### Computed elastic constant C33, elastic constant C11 and maximum zone-centre phonon frequency without LO shift for crystals of two elements

The table below lists the elastic constant C33, elastic constant C11 and maximum zone-centre phonon frequency without LO shift of 8 crystals of two elements, calculated with MACE-MPA-0 in MACE.

```
crystal,structure,C33 (GPa),C11 (GPa),"max. phonon at Γ, no LO shift (cm⁻¹)"
Cd7Si,P4/mmm,62.9,58.52,118.7
GeSn,wurtzite,110.1,81.54,190.1
BAs,wurtzite,369.7,268.69,578.0
Ta2Ga,P6_3/mmc,373.6,331.96,216.5
Ta3Cr5,P4/mmm,365.3,418.38,262.3
CrC,WC type,588.6,465.14,410.9
RhRu3,P-6m2,584.8,642.20,228.3
TaN,NiAs type,472.5,676.51,622.3
```

In most cases a crystal with a higher maximum zone-centre phonon frequency without LO shift than another also has a higher elastic constant C11. One pair that goes against it is BAs (maximum zone-centre phonon frequency without LO shift 578.0 cm⁻¹, elastic constant C11 268.69 GPa) and RhRu3 (maximum zone-centre phonon frequency without LO shift 228.3 cm⁻¹, elastic constant C11 642.20 GPa). BAs has the higher maximum zone-centre phonon frequency without LO shift, yet its elastic constant C11 is lower. TaN has the highest maximum zone-centre phonon frequency without LO shift, 622.3 cm⁻¹, and Cd7Si the lowest, 118.7 cm⁻¹.